We report the formation energy, mean nearest-neighbour distance, density and minimum direct gap of 8 crystals that contain mercury, calculated at the PBE+D4 level with CP2K.

| crystal | structure | formation energy (eV/atom) | mean nearest-neighbour distance (Å) | density (g/cm³) | minimum direct gap (eV) |
|---|---|---|---|---|---|
| HgO | Pnma | −0.327 | 2.077 | 10.56 | 1.4 |
| HgO | P3_221 | −0.326 | 2.084 | 10.57 | 1.2 |
| HgF2 | rutile | −1.380 | 2.160 | 7.62 | 1.1 |
| HgO | Imm2 | −0.215 | 2.197 | 10.15 | 0.2 |
| Cd2HgSeS2 | P3m1 | −0.493 | 2.574 | 5.85 | 0.2 |
| Cd3HgSe4 | Pm | −0.444 | 2.664 | 6.06 | 0.2 |
| Zn3CdHgTe5 | Cm | −0.449 | 2.683 | 6.14 | 0.5 |
| KHgBr3 | R-3c | −1.186 | 2.910 | 4.87 | 0.3 |

Of the crystals considered, HgO (P3_221) has the highest density, at 10.57 g/cm³, whereas KHgBr3 has the lowest, at 4.87 g/cm³. A higher density is, for the most part, accompanied by a smaller mean nearest-neighbour distance. Comparing Zn3CdHgTe5 with Cd2HgSeS2 illustrates a departure from the trend. With a density of 6.14 g/cm³ against 5.85 g/cm³, Zn3CdHgTe5 might be expected to follow the pattern, yet its mean nearest-neighbour distance of 2.683 Å is larger than the 2.574 Å found for Cd2HgSeS2. The mean density is 10.43 g/cm³ for the 3 crystals that contain oxygen and 6.11 g/cm³ for all others.